Here are 11 films with (001) faces, with their maximum atomic spin moment and work function as calculated with PBEsol using GPAW.

```
crystal       crystal structure                     film  max. spin moment of an atom (μB)  work function (eV)
Al2CoPt(001)               P2_1                    4.7 Å                               0.8                4.49
Co2Si(001)                 Pnma                    7.0 Å                               1.1                4.76
Fe(001)                     bcc                    9.8 Å                               2.9                4.02
FeNi(001)                  Pmma                   17.2 Å                               2.8                4.62
FeF2(001)                rutile                    7.1 Å                               3.6                4.17
Ni3Ru2(001)                   –   9 Å, Ru at the surface                               0.5                5.31
MnSi(001)                 P2_13                   11.2 Å                               2.6                4.37
Ni(001)                     fcc                   15.6 Å                               0.8                5.06
InFe(001)                     –   7 Å, Fe at the surface                               2.6                4.36
Co2Rh(001)                    –  12 Å, Co at the surface                               1.8                4.54
Co(001)                     fcc                   12.2 Å                               1.8                4.80
```

As a rule, the work function falls as the maximum atomic spin moment rises in this table. Not every pair fits. With a maximum atomic spin moment of 1.8 μB, Co(001) is ahead of Al2CoPt(001) at 0.8 μB, but its work function of 4.80 eV is larger than the 4.49 eV of Al2CoPt(001). Looking at work function alone, Ni3Ru2(001) leads with 5.31 eV, and Fe(001) trails with 4.02 eV.